The table below collects the densities for 13 crystals of two elements, computed with PBE in VASP. Mean atomic mass is different: there is no calculation behind it, just the chemical formula.

```
crystal    structure  mean atomic mass (u)  density (g/cm³)
Ca2H5           P2/m                    12              1.0
Na3H      Cu3Au type                    17              1.1
BeAl7          P-43m                    25              1.6
AlP      zinc blende                    29              2.3
RbCl2         P4/mmm                    52              2.5
ZrH5            Fmmm                    16              4.0
TeF      zinc blende                    73              5.0
Sn4Se3        P4/nmm                   102              6.0
Hf3S5          P-6m2                    87              6.5
CeO2             R3m                    57              7.0
IrC           P4/nmm                   102             14.4
Pt3Te       P6_3/mmc                   178             16.9
BeOs3     Cu3Au type                   145             18.0
```

Of all the crystals here, BeOs3 gives the highest density, 18.0 g/cm³, and Ca2H5 the lowest density, 1.0 g/cm³. Most of the time, the crystal with the higher density is also the one with the higher mean atomic mass.

Take ZrH5 and BeAl7, though. The density of ZrH5 is higher, 4.0 g/cm³ to 1.6 g/cm³, but its mean atomic mass, at 16 u, is lower than the 25 u of BeAl7. Here BeAl7 has the heavier atoms, yet it is less dense than ZrH5. The reason is space: each atom of BeAl7 occupies 25.14 Å³, compared with 6.59 Å³ for ZrH5. Since density is mean atomic mass divided by volume per atom, that settles it. Next, CeO2 and Sn4Se3 give us one more exception. Even though CeO2 has the higher density (7.0 g/cm³, compared with 6.0 g/cm³ for Sn4Se3), the mean atomic mass of CeO2 is lower, at 57 u against 102 u. Because density is mean atomic mass over volume per atom, heavier atoms can be offset by more space. That is what happens for Sn4Se3: its volume per atom is 27.98 Å³, against 13.60 Å³ for CeO2, so it is the less dense of the two. Split the table into the 3 crystals that contain hydrogen and the others, and the mean density is 2.0 g/cm³ for the first group and 8.0 g/cm³ for the second.

Because PBE usually gives volumes slightly larger than measured, the densities it gives are slightly too low.